We collect here the density of states at the Fermi level and mean nearest-neighbour distance of 12 crystals that contain oxygen. PBEsol calculations in the unnamed code provide every value.

| crystal | structure | DOS at the Fermi level (states/eV per atom) | mean nearest-neighbour distance (Å) |
|---|---|---|---|
| KLaRuO4 | I4mm | 0.55 | 2.085 |
| RuPbO3 | cubic perovskite | 0.61 | 2.127 |
| RuO2 | I4_1/amd | 0.70 | 1.960 |
| Pr2TiCoO6 | Fm-3m | 2.01 | 2.045 |
| SrHf3O6 | P4/mmm | 0.54 | 2.191 |
| MoO2 | rutile | 0.55 | 1.992 |
| CdPbO2 | P4/mmm | 0.10 | 2.475 |
| CaSc2NbO6 | R32 | 0.49 | 1.985 |
| PtO2 | rutile | 0.51 | 1.977 |
| CuO | rock salt | 0.71 | 2.087 |
| Pb2BiPO6 | P4/mmm | 0.16 | 2.079 |
| CrSbO3 | P4mm | 0.16 | 1.974 |

The density of states at the Fermi level and the mean nearest-neighbour distance show no clear relation in this table. Of all entries, Pr2TiCoO6 shows the highest density of states at the Fermi level (2.01 states/eV per atom), while CdPbO2 shows the lowest (0.10 states/eV per atom).